## Formation energy and density of states near the Fermi level across crystals that contain tin

This brief covers 14 crystals that contain tin. The formation energy and density of states near the Fermi level in the table come from my PBE calculations in VASP. I took the mean atomic mass from the formula, not from the calculations.

```
crystal    structure  formation energy (eV/atom)  mean atomic mass (u)  DOS within 0.2 eV of the Fermi level (states/eV per atom)
Ag3Au3Sn2       R-3m                      −0.041                   144                                                       0.26
CuAg2Sn       Pmn2_1                       0.035                    99                                                       0.28
SnPb7           Pmm2                       0.228                   196                                                       0.29
Y2CuSnS6       P-6m2                      −1.021                    55                                                       0.37
V3Sn           Pm-3n                      −0.069                    68                                                       1.47
SnTe         WC type                      −0.160                   123                                                       0.39
SiSn       NiAs type                       0.402                    73                                                       0.53
In3Ag3Sn2       Pmm2                       0.065                   113                                                       0.38
ZnSnSe2         R-3m                      −0.391                    86                                                       0.13
NiAuSnSb        P3m1                      −0.208                   124                                                       0.46
NbSi4SnC4       Imm2                       0.261                    37                                                       0.34
Ni3SnBi        P-6m2                       0.017                   101                                                       0.62
Ge7Sn3            Cm                       0.049                    86                                                       0.08
Zn2AuSn2        Ccc2                       0.002                   113                                                       0.40
```

For formation energy, the range runs from −1.021 eV/atom for Y2CuSnS6 up to 0.402 eV/atom for SiSn. Sorting by mean atomic mass does not bring the formation energy into any recognisable order.